### Results for crystals of space group Imm2: Debye temperature and mean nearest-neighbour distance

The table lists Debye temperature and mean nearest-neighbour distance for 17 crystals of space group Imm2, calculated with PBE in VASP.

| crystal | elastic Debye temperature (K) | mean nearest-neighbour distance (Å) |
|---|---|---|
| Ga2InN3 | 506.7 | 1.9992 |
| AlB2P3 | 793.5 | 2.0447 |
| B3SbAs2 | 583.0 | 2.1119 |
| VWN2 | 699.0 | 2.1261 |
| AlGa4P5 | 443.8 | 2.3816 |
| Al2Ga3AsP4 | 433.1 | 2.3935 |
| Si4GeSn | 427.1 | 2.4430 |
| Al5As4P | 407.2 | 2.4439 |
| NbVP2 | 583.3 | 2.4455 |
| Si3Ge2Sn | 388.5 | 2.4621 |
| AlNiCu | 378.9 | 2.5075 |
| TaNbP2 | 472.8 | 2.5423 |
| GaIn4As3P2 | 268.5 | 2.5832 |
| AlGa2Sb2As | 277.8 | 2.6032 |
| Al3Ga2Sb4As | 280.1 | 2.6418 |
| ZnHg2Te3 | 153.7 | 2.7482 |
| Cd3Te2Se | 164.0 | 2.7500 |

- The Debye temperature is highest for AlB2P3 and lowest for ZnHg2Te3, at 793.5 K and 153.7 K.
- The mean nearest-neighbour distance tends to fall as the Debye temperature rises, with some exceptions.
- NbVP2 and AlGa4P5 run against this: NbVP2 has the higher Debye temperature (583.3 K against 443.8 K), yet its mean nearest-neighbour distance is larger, 2.4455 Å against 2.3816 Å.